Using MACE at the MACE-MPA-0 level, the elastic constant C12 and transverse speed of sound were computed for 10 crystals that contain scandium, and the table below reports them.

```
crystal                    C12 (GPa)  transverse speed of sound (km/s)
Sc4ZnCdO8 (R3m)                100.7                              3.37
ScFeO3 (R3c)                   141.2                              3.99
ScAgO3 (cubic perovskite)       87.1                              2.37
ScBO3 (R-3c)                   126.6                              4.76
YScSb (P4/nmm)                  60.9                              2.78
ScFe2BiO6 (R3)                 123.3                              2.95
ScAl2BiO6 (P-3m1)              123.6                              3.51
ScSe (rock salt)                15.1                              2.76
Lu2ScAlO6 (R3)                 145.4                              3.35
La2ScInO6 (R3)                 117.5                              2.96
```

The two properties tend to move together: where the transverse speed of sound is higher, the elastic constant C12 is usually higher too. One exception is Sc4ZnCdO8 compared with ScFe2BiO6. Although the transverse speed of sound of Sc4ZnCdO8 is higher, at 3.37 km/s against 2.95 km/s, its elastic constant C12 of 100.7 GPa is lower than the 123.3 GPa of ScFe2BiO6. Of the crystals in the table, ScBO3 has the highest transverse speed of sound, at 4.76 km/s, and ScAgO3 the lowest transverse speed of sound, at 2.37 km/s.